# Crystals of three elements: volume per atom, density of states near the Fermi level and density

This table holds calculated volume per atom, density of states near the Fermi level and density for 9 crystals of three elements. The method was vdW-DF3-opt1, and the program Quantum ESPRESSO 7.5. Unlike the other columns, the mean atomic mass was not calculated but derived from the formula.

| crystal | volume per atom (Å³) | DOS within 0.2 eV of the Fermi level (states/eV per atom) | density (g/cm³) | mean atomic mass (u) |
|---|---|---|---|---|
| Al3Ni2Rh (P-3m1) | 12.5 | 0.5 | 6.69 | 50.21 |
| ZrCuN2 (P3m1) | 11.8 | 0.9 | 6.43 | 45.70 |
| Zr2TaGe6 (C222) | 17.1 | 0.3 | 8.62 | 88.80 |
| TaV2Ge6 (C222) | 14.9 | 0.5 | 8.88 | 79.85 |
| Al3CoNi2 (P-3m1) | 11.7 | 0.6 | 6.09 | 42.88 |
| ZrCuGe2 (P4/nmm) | 16.2 | 0.4 | 7.70 | 75.01 |
| In2Ge2Te5 (P-3m1) | 28.8 | 0.3 | 6.49 | 112.54 |
| TaAlNi2 (Heusler) | 13.1 | 0.6 | 10.34 | 81.33 |
| Sc2GeSe (R-3m) | 20.1 | 0.2 | 4.98 | 60.38 |

A larger volume per atom mostly goes together with a lower density of states near the Fermi level in this table. One departure from this concerns ZrCuN2 and Al3CoNi2. Although the volume per atom of ZrCuN2 is larger, at 11.8 Å³ against 11.7 Å³, its density of states near the Fermi level is higher, at 0.9 states/eV per atom against 0.6 states/eV per atom.